# The estimated Vickers hardness, bulk modulus, mean nearest-neighbour distance and Poisson's ratio of crystals that contain antimony

The table lists the estimated Vickers hardness, bulk modulus, mean nearest-neighbour distance and Poisson's ratio of 10 crystals that contain antimony. All values were calculated with PET-OMat-S in UPET.

```
crystal	estimated Vickers hardness (GPa)	bulk modulus (GPa)	mean nearest-neighbour distance (Å)	Poisson's ratio
InSb (wurtzite)	2.9	40.00	2.8717	0.2926
In4SbAs2P (Pm)	3.6	45.56	2.6594	0.2798
Al3InSbAsP2 (Pmm2)	5.2	62.55	2.4749	0.2687
Ga6Sb3AsP2 (P31m)	4.7	53.53	2.4870	0.2550
Al3SbAs2 (Imm2)	5.4	60.25	2.5155	0.2536
Al3GaSb4 (P-43m)	4.4	48.66	2.6967	0.2515
AlGa3Sb3P (R3m)	4.7	50.59	2.5394	0.2469
AlGa3SbAs3 (Pm)	5.3	55.21	2.5128	0.2368
GaSb (zinc blende)	4.5	45.64	2.6914	0.2280
B7Sb2As2P3 (R3m)	16.5	127.33	2.0453	0.1667
```

- The bulk modulus ranges from 40.00 GPa for InSb to 127.33 GPa for B7Sb2As2P3.
- The table shows a link between the two properties. A higher estimated Vickers hardness mostly comes with a higher bulk modulus.
- Al3SbAs2 and Al3InSbAsP2 go against this tendency. The estimated Vickers hardness of Al3SbAs2 is higher, 5.4 GPa against 5.2 GPa. Yet its bulk modulus is lower, 60.25 GPa against 62.55 GPa.